## The lattice parameter a, density and density of states near the Fermi level of crystals of the Cu3Au type

For 7 crystals of the Cu3Au type, the lattice parameter a, density and density of states near the Fermi level were calculated with PBEsol, using VASP. The results are collected in the table that follows.

```
crystal  a (Å)  density (g/cm³)  DOS within 0.2 eV of the Fermi level (states/eV per atom)
NaSn3     4.68              6.2                                                       0.43
NaCd3     4.45              6.8                                                       0.35
Ba3Ca     6.00              3.5                                                       1.95
PtW3      3.95             20.1                                                       0.74
MnCu3     3.64              8.5                                                       0.74
YSn3      4.65              7.4                                                       0.55
Hf3Ag     4.30             13.4                                                       1.40
```

A higher density usually goes along with a smaller lattice parameter a, although the pattern is not strict. The tendency does not hold everywhere. For PtW3, the density is 20.1 g/cm³, above the 8.5 g/cm³ of MnCu3, but the lattice parameter a of PtW3, 3.95 Å, is larger than that of MnCu3, 3.64 Å. Of all the entries, PtW3 shows the highest density and Ba3Ca the lowest: 20.1 g/cm³ against 3.5 g/cm³.